We calculated the density and volume per atom of 15 crystals that contain boron with LDA as implemented in CP2K 2026.2, and the values are collected in the table. The mean atomic mass was not calculated but followed directly from the formula of each crystal.

| crystal | structure | density (g/cm³) | mean atomic mass (u) | volume per atom (Å³) |
|---|---|---|---|---|
| AlB2As3 | P-3m1 | 4.8 | 46 | 15.75 |
| B3SbAs2N2 | P3m1 | 5.5 | 42 | 12.45 |
| B2PN | Cm | 2.9 | 17 | 9.42 |
| Al3B3AsN5 | Cm | 3.0 | 22 | 12.01 |
| Ni6Si2B | P-62m | 8.0 | 47 | 9.66 |
| B6AsN5 | P-62m | 2.9 | 17 | 10.02 |
| InBN2 | Amm2 | 5.7 | 38 | 11.27 |
| B3SbN2 | P-6m2 | 3.7 | 30 | 13.67 |
| In3BAs2P2 | Pmm2 | 5.3 | 71 | 22.08 |
| InBAsP | P222_1 | 5.2 | 58 | 18.37 |
| Al5BP6 | Cm | 2.5 | 28 | 18.33 |
| GaB5N6 | P-62m | 3.0 | 17 | 9.43 |
| Sc2Al3BN6 | P3m1 | 3.4 | 22 | 10.68 |
| B2SbAs | Pm | 5.9 | 55 | 15.34 |
| Al3BP4 | Cc | 2.5 | 27 | 17.56 |

On the whole, the mean atomic mass and the volume per atom rose together: crystals whose mean atomic mass was higher mostly also had a larger volume per atom. The trend was broken by Ni6Si2B and Al3BP4: although the mean atomic mass was higher for Ni6Si2B (47 u) than for Al3BP4 (27 u), the volume per atom of Ni6Si2B was smaller, at 9.66 Å³ against 17.56 Å³. Averaged over the 8 crystals that contain nitrogen, the volume per atom was 11.12 Å³, whereas the average over the rest was 16.73 Å³. The volume per atom ranged from 9.42 Å³ for B2PN to 22.08 Å³ for In3BAs2P2.